# Computed distance to the site's neighbours and maximum gap near the Fermi level of point defects in crystals that contain germanium

For 8 point defects in crystals that contain germanium, the table gives the distance to the site's neighbours and maximum gap near the Fermi level, as calculated with rev-vdW-DF2 in VASP 6.6.1.

| crystal | crystal structure | defect | mean distance to neighbours (Å) | max. gap near the Fermi level (eV) |
|---|---|---|---|---|
| GeSiC2 | Amm2 | Bi-doped, cell of 32 atoms | 2.0587 | 0.77 |
| Ge2SeS | Pmn2_1 | 25% As | 2.5676 | 0.70 |
| ScGe2SbSe5 | P3m1 | 5% Cl | 2.6650 | 0.62 |
| GeSb2Se4 | – | As-doped, sheet, cell of 28 atoms | 2.7355 | 0.35 |
| GeBi4Te7 | P-3m1 | 4.76% As | 3.0759 | 0.38 |
| Sc2Ge2Te5 | P-3m1 | Ca-doped, cell of 36 atoms | 3.0918 | 0.69 |
| Ge2Sb2Te5 | P-3m1 | 5% Br | 3.0948 | 0.32 |
| Ge2SbAsTe5 | P3m1 | 20% I | 3.3311 | 0.29 |

Maximum gap near the Fermi level and distance to the site's neighbours mostly run opposite: a larger maximum gap near the Fermi level usually means a smaller distance to the site's neighbours. Ca-doped Sc2Ge2Te5 and As-doped GeSb2Se4 go against this. Ca-doped Sc2Ge2Te5 has the larger maximum gap near the Fermi level (0.69 eV against 0.35 eV), yet its distance to the site's neighbours is larger: 3.0918 Å against 2.7355 Å. Average maximum gap near the Fermi level of the 4 crystals that contain antimony: 0.40 eV. Of the others: 0.64 eV. The largest maximum gap near the Fermi level belongs to Bi-doped GeSiC2, at 0.77 eV. The smallest belongs to Ge2SbAsTe5 with 20% I, at 0.29 eV. Ge2SeS with 25% As and Ca-doped Sc2Ge2Te5 have nearly the same maximum gap near the Fermi level (0.70 eV and 0.69 eV) but clearly different distances to the site's neighbours: 2.5676 Å and 3.0918 Å.